## Computed formation energies of crystals that contain phosphorus

Below are the formation energies of 10 crystals that contain phosphorus. These were computed, not measured. We used PBEsol as run in ABINIT. Unlike the other columns, the mean atomic mass was not computed. It was derived from the formula.

| crystal | structure | mean atomic mass (u) | formation energy (eV/atom) |
|---|---|---|---|
| Zr4Al2SbP | Pm | 71.45 | −0.772 |
| Ga5Sb3P2 | Imm2 | 77.58 | −0.189 |
| In3BAs2P2 | Pm | 70.88 | 0.089 |
| AlGaIn6Sb6P2 | Imm2 | 98.63 | −0.091 |
| GaIn3As2P2 | Pm | 78.25 | −0.201 |
| TaNbP2 | C2 | 83.95 | −1.068 |
| B3AsP2 | Cm | 28.22 | −0.287 |
| Ca3PF3 | Pm-3m | 29.74 | −2.674 |
| LaP | rock salt | 84.94 | −1.560 |
| AlIn3As2P2 | Pm | 72.90 | −0.249 |

The formation energy ranged from −2.674 eV/atom for Ca3PF3 to 0.089 eV/atom for In3BAs2P2. Knowing the formation energy did not help to predict the mean atomic mass here. The two were not clearly related. Among the crystals that contain indium, 4 in all, the formation energy averaged −0.113 eV/atom. The remaining crystals averaged −1.092 eV/atom.